# Net spin moments per atom across crystals of two elements

We calculated the net spin moments per atom for 12 crystals of two elements, using PBE in GPAW, and collected the results in the table that follows. The crystal structures were relaxed beforehand with PBEsol, and these calculations start from those structures. Unlike the other columns, the mean atomic mass follows from the formula alone.

```
crystal    structure  mean atomic mass (u)  net moment per atom (μB)
CeMg2    cubic Laves                  62.9                     0.352
MnTe       NiAs type                  91.3                     0.000
MnGa4          Im-3m                  66.8                     0.000
Co6Ru           Cmcm                  65.0                     1.288
MnS             R-3m                  43.5                     0.000
MnPt          P4/mmm                 125.0                     0.000
Tl3Co       P4_2/mnm                 168.0                     0.225
Co4Rh           Immm                  67.7                     1.456
Mn3Fe13       P4/mmm                  55.7                     1.860
Co6Pd          P-3m1                  65.7                     1.434
V2Se5           Cmmm                  71.0                     0.133
MnS        NiAs type                  43.5                     0.000
```

Knowing the mean atomic mass of a crystal here doesn't tell you much about its net spin moment per atom, since the two aren't related in any obvious way. The mean atomic mass of MnGa4 is 66.8 u and that of Co6Pd is 65.7 u, about the same. Their net spin moments per atom, though, come out quite different: 0.000 μB and 1.434 μB. Of the crystals here, 4 contain cobalt. Their mean net spin moment per atom is 1.101 μB, against 0.293 μB for the others.